Computed density of states near the Fermi level and change in volume per atom for a set of tungsten-doped crystals

The following table reports the density of states near the Fermi level and change in volume per atom of 10 tungsten-doped crystals. All values were computed at the PBE level with Quantum ESPRESSO.

| crystal | crystal structure | defect | DOS within 0.4 eV of the Fermi level (states/eV per atom) | change in volume (%) |
|---|---|---|---|---|
| ZrAl | WC type | W-doped, cell of 36 atoms | 0.976 | -1.2 |
| ZrMo2 | cubic Laves | W-doped, cell of 24 atoms | 0.676 | -1.3 |
| VMoN2 | P-3m1 | W-doped, cell of 32 atoms | 0.475 | 0.1 |
| Nb2N | CdI2 type | W-doped, cell of 27 atoms | 0.473 | -0.6 |
| ZrTi2N3 | I4/mmm | W-doped, cell of 30 atoms | 0.411 | 0.2 |
| HfTi3N4 | R-3m | W-doped, cell of 32 atoms | 0.401 | 0.3 |
| Ta3NbC4 | Pm-3m | W-doped, cell of 32 atoms | 0.331 | -0.5 |
| TiC | rock salt | W-doped, cell of 32 atoms | 0.210 | 0.0 |
| ScN | rock salt | W-doped, cell of 32 atoms | 0.172 | -1.6 |
| TaNb3N4 | P-6m2 | W-doped, cell of 32 atoms | 0.093 | -0.4 |

The largest change in volume per atom in the table is that of W-doped HfTi3N4, at 0.3 %, whereas W-doped ScN, at -1.6 %, has the smallest. The change in volume per atom and the density of states near the Fermi level appear to be unrelated in this table.